Crystals that contain palladium: formation energy and density of states near the Fermi level

The table below gives the formation energy and density of states near the Fermi level of 13 crystals that contain palladium, calculated with LDA in GPAW. The column for mean atomic mass requires no calculation, since it follows from the formula.

```
crystal         structure  formation energy (eV/atom)  DOS within 0.2 eV of the Fermi level (states/eV per atom)  mean atomic mass (u)
CoPdSi4            P4/mmm                       -0.47                                                       0.21                  46.3
NiPdSi       half-Heusler                       -0.21                                                       0.56                  64.4
Mn3Pd                Pmm2                        0.10                                                       1.24                  67.8
Co3Pd                Pmm2                        0.08                                                       0.79                  70.8
Pd2SiGe              P2_1                       -0.42                                                       0.29                  78.4
Co3Pd3Sn2             R3m                       -0.11                                                       1.03                  91.7
Pd2Pt2Si3Ge            Pm                       -0.64                                                       0.25                  95.0
InPd2As            Pmn2_1                       -0.47                                                       0.28                 100.6
Pd3PbSe4             Pmmm                       -0.19                                                       0.42                 105.3
PdPtSi       half-Heusler                       -0.71                                                       0.46                 109.9
In2Pd        antifluorite                       -0.45                                                       0.36                 112.0
LiCdAu2Pd4           Pmmm                       -0.24                                                       0.41                 117.4
Au2PdSn             P-6m2                        0.00                                                       0.47                 154.8
```

At 0.10 eV/atom, the formation energy of Mn3Pd is the highest in the table. That of PdPtSi, at -0.71 eV/atom, is the lowest. The density of states near the Fermi level and the formation energy tend to rise together: crystals with a higher density of states near the Fermi level mostly show a higher formation energy. An exception can be seen in PdPtSi, whose density of states near the Fermi level (0.46 states/eV per atom) is higher than that of Pd2SiGe (0.29 states/eV per atom), while its formation energy (-0.71 eV/atom) is lower than that of Pd2SiGe (-0.42 eV/atom).